### Table of band gaps for crystals of space group P-43m that contain selenium

This table contains calculated band gaps for 18 crystals of space group P-43m that contain selenium. Method: HSE06@PBE. Code: GPAW. All calculations use structures previously relaxed with PBEsol. Mean atomic mass: computed from the formula, independent of the calculations.

| crystal | band gap (eV) | mean atomic mass (u) |
|---|---|---|
| Cd4Te3Se | 1.3 | 113.9 |
| NbAg3Se4 | 2.5 | 91.6 |
| Zn4Te3Se | 2.0 | 90.4 |
| Cd4Se3S | 1.5 | 89.8 |
| Zn4TeSe3 | 2.0 | 78.3 |
| Cd4SeS3 | 1.8 | 78.1 |
| Na2Cd3Se4 | 1.8 | 77.7 |
| BaNa3LuSe4 | 3.3 | 77.5 |
| MgZn3Se4 | 2.6 | 67.0 |
| Zn4Se3S | 2.5 | 66.3 |
| Zn4Se3O | 1.3 | 64.3 |
| Mg4TeSe3 | 3.0 | 57.7 |
| Mg3ZnSe4 | 3.1 | 56.8 |
| Zn4SeS3 | 3.0 | 54.6 |
| Be4TeSe3 | 2.8 | 50.1 |
| Na7LiSe4 | 3.0 | 40.3 |
| NaLi7Se4 | 3.9 | 32.3 |
| Be4SeS3 | 3.5 | 26.4 |

Cd4SeS3 (mean atomic mass 78.1 u) and BaNa3LuSe4 (mean atomic mass 77.5 u) are nearly equal in mean atomic mass but not in band gap, which is 1.8 eV for Cd4SeS3 and 3.3 eV for BaNa3LuSe4. Crystals with a higher mean atomic mass tend to have a smaller band gap. The trend does not hold for NbAg3Se4 relative to Zn4Se3O: mean atomic mass 91.6 u against 64.3 u, band gap 2.5 eV against 1.3 eV. The crystal with the higher mean atomic mass thus has the larger band gap. Averaged over the 4 crystals that contain cadmium, the band gap is 1.6 eV. The average over the others is 2.8 eV.